# Gap between filled and empty levels and maximum atomic spin moment computed for a set of point defects in crystals that contain nitrogen

Below are the gap between filled and empty levels and maximum atomic spin moment of 6 point defects in crystals that contain nitrogen. They were calculated with VASP, using r2SCAN0. Before these calculations, the structures had been relaxed with PBE.

```
crystal,crystal structure,defect,gap between filled and empty levels (eV),max. spin moment of an atom (μB)
AlIn3N4,P3m1,"N interstitial, cell of 33 atoms",0.000,0.506
Sc5InN6,Cmmm,"Sc vacancy (site 3 of 3), cell of 23 atoms",0.000,0.212
ScAl2N3,P-3m1,"H interstitial, cell of 37 atoms",1.431,0.208
Si3GeSn2N8,Pm,"Sn vacancy (site 2 of 2), cell of 27 atoms",2.880,0.627
Si5GeN8,Pm,"C-doped, cell of 28 atoms",3.375,0.406
Si3N4,I-43d,6.25% C,3.778,0.403
```

Averaged over the 3 crystals that contain silicon, the gap between filled and empty levels was 3.344 eV. For the remaining crystals the mean was 0.477 eV. In these results, gap between filled and empty levels and maximum atomic spin moment did not appear to be related in any clear way.